## Computed band gaps for a set of crystals of space group C2/m

We calculated the band gaps of 12 crystals of space group C2/m with PBE, using CP2K, and collect the results in the table below. The crystal structures used in these calculations had been relaxed beforehand with PBEsol. The mean atomic mass is determined by the composition and is therefore not an outcome of the calculations.

| crystal | band gap (eV) | mean atomic mass (u) |
|---|---|---|
| In2BiSbTe4 | 0.000 | 133.8 |
| TaCu | 0.000 | 122.2 |
| Ir3WO8 | 0.000 | 74.0 |
| Ta2O5 | 3.230 | 63.1 |
| La3Sc2N5 | 0.000 | 57.7 |
| WGe2O5 | 2.725 | 51.1 |
| Nb4V2C3N3 | 0.000 | 46.0 |
| ScInCu2O4 | 1.072 | 43.9 |
| ScGaCu2O4 | 1.263 | 38.2 |
| BaSnP2O8 | 3.918 | 37.2 |
| ScAlCu2O4 | 1.926 | 32.9 |
| KLaC2O6 | 4.352 | 29.8 |

The mean atomic mass and the band gap are inversely correlated: where the mean atomic mass is higher, the band gap is usually smaller. For Ta2O5 and ScInCu2O4 the trend is reversed: Ta2O5 has the higher mean atomic mass of the two (63.1 u against 43.9 u), while its band gap is larger (3.230 eV against 1.072 eV). A mean band gap of 2.311 eV is found for the 8 crystals that contain oxygen, and one of 0.000 eV for all others.